I run PBE calculations in VASP for 9 point defects in crystals that contain aluminium, and the table shows the resulting change in volume per atom, substitution energy and density of states near the Fermi level.

\begin{tabular}{lrrrrr}
\hline
crystal & crystal structure & defect & change in volume (\%) & substitution energy (eV) & DOS within 0.4 eV of the Fermi level (states/eV per atom) \\
\hline
Al6CoAg3 & P3m1 & Ge-doped, cell of 30 atoms & 0.84 & 0.806 & 0.29 \\
AlInSbP & P3m1 & Pb-doped, cell of 36 atoms & 0.75 & 1.129 & 0.18 \\
TiTaAl6 & P4/mmm & Sc-doped, +1\% biaxial strain in the (001) plane, cell of 32 atoms & 0.71 & 0.224 & 0.33 \\
Zr2AlN & P6\_3/mmc & C-doped, cell of 32 atoms & 0.60 & 1.395 & 0.38 \\
AlNiCuAg & F-43m & Ge-doped, cell of 32 atoms & 0.39 & 0.908 & 0.41 \\
Ta2AlMoN2 & P4mm & O-doped, cell of 24 atoms & 0.21 & -1.041 & 0.54 \\
HfTa2AlC2 & P-6m2 & Ga-doped, cell of 36 atoms & -0.07 & 0.014 & 0.35 \\
Zr10Al3Sb3 & P-62m & Zn-doped, cell of 32 atoms & -0.23 & 0.603 & 0.69 \\
ZnAl6 & R-3m & Si-doped, cell of 28 atoms & -0.42 & 0.489 & 0.36 \\
\hline
\end{tabular}

The change in volume per atom is largest for Ge-doped Al6CoAg3, at 0.84 %, and smallest for Si-doped ZnAl6, at -0.42 %. The change in volume per atom and the density of states near the Fermi level mostly run against each other. A larger change in volume per atom usually comes with a lower density of states near the Fermi level. O-doped Ta2AlMoN2 and Si-doped ZnAl6 go against this: O-doped Ta2AlMoN2 has the larger change in volume per atom (0.21 % against -0.42 %), yet its density of states near the Fermi level is higher, 0.54 states/eV per atom against 0.36 states/eV per atom. The defects are neutral, and their energies refer to atoms exchanged with the pure elements.